The table lists the maximum shift of a host atom and outward shift of the neighbours of 9 point defects in crystals that contain indium. All values were calculated with MACE-MPA-0 in MACE.

| crystal | crystal structure | defect | max. shift of a host atom (Å) | mean outward shift of neighbours (Å) |
|---|---|---|---|---|
| Y2Sc3InN6 | Pm | N vacancy (site 6 of 6), cell of 35 atoms | 0.12 | 0.03 |
| In4Sb3As | P-43m | Sb-on-As antisite, cell of 32 atoms | 0.13 | 0.13 |
| AlInAs2 | Ima2 | Al-on-As antisite (next to 1 Al and 3 In), cell of 32 atoms | 0.13 | 0.01 |
| Al4InN5 | R3m | N vacancy (site 1 of 5), cell of 39 atoms | 0.17 | −0.08 |
| GaIn3O6 | R3 | In vacancy (site 1 of 3), cell of 39 atoms | 0.21 | 0.17 |
| ScZnInO4 | R3m | O vacancy (next to 1 Sc and 3 Zn), cell of 27 atoms | 0.28 | −0.15 |
| AlGa2InO6 | Cm | O vacancy (next to 1 Ga), cell of 29 atoms | 0.31 | −0.31 |
| In3SbP2 | P3m1 | P-on-In antisite (next to 4 P), cell of 24 atoms | 0.38 | −0.28 |
| AlIn5Sb6 | Pmm2 | Sb vacancy (site 2 of 4), cell of 23 atoms | 0.80 | −0.43 |

Where the maximum shift of a host atom is larger, the outward shift of the neighbours is usually smaller. The In vacancy in GaIn3O6 and the Al-on-As antisite in AlInAs2 go against this tendency. The maximum shift of a host atom of the In vacancy in GaIn3O6 is larger, at 0.21 Å against 0.13 Å. Yet its outward shift of the neighbours is larger, at 0.17 Å against 0.01 Å. The 3 crystals that contain antimony have a mean maximum shift of a host atom of 0.44 Å. The remaining crystals have a mean of 0.20 Å. Among these crystals, the maximum shift of a host atom is largest for the Sb vacancy in AlIn5Sb6 (0.80 Å). It is smallest for the N vacancy in Y2Sc3InN6 (0.12 Å).